The table lists maximum atomic spin moments for 13 crystals of three elements, calculated with vdW-DF-cx in SIESTA 5.4.2. Before these calculations, all structures had been relaxed with PBEsol. Mean atomic mass is fixed by the formula and is not a calculated quantity.

| crystal | structure | max. spin moment of an atom (μB) | mean atomic mass (u) |
|---|---|---|---|
| YNi2Pt3 | Cmmm | 0.0 | 131.92 |
| TiTaN2 | Amm2 | 0.2 | 64.21 |
| FeCo2Ge | Heusler | 2.8 | 61.59 |
| Co2NiCu | Imm2 | 1.6 | 60.03 |
| HfMoO4 | P4/mmm | 1.7 | 56.41 |
| Rb2CuCl4 | Cmce | 0.5 | 53.75 |
| HfVO4 | P-4m2 | 1.0 | 48.90 |
| Fe7NiB4 | Cmm2 | 1.8 | 41.07 |
| NbVO4 | I4_1md | 1.6 | 34.64 |
| CoNi3H4 | Pm-3m | 0.5 | 29.88 |
| MoPO5 | P4/n | 0.8 | 29.56 |
| TiVO4 | P-42_1m | 0.9 | 27.13 |
| CrPO5 | P4/n | 0.9 | 23.28 |

No clear connection between mean atomic mass and maximum atomic spin moment is apparent here. The 3 crystals that contain cobalt have a mean maximum atomic spin moment of 1.6 μB, the others one of 0.9 μB.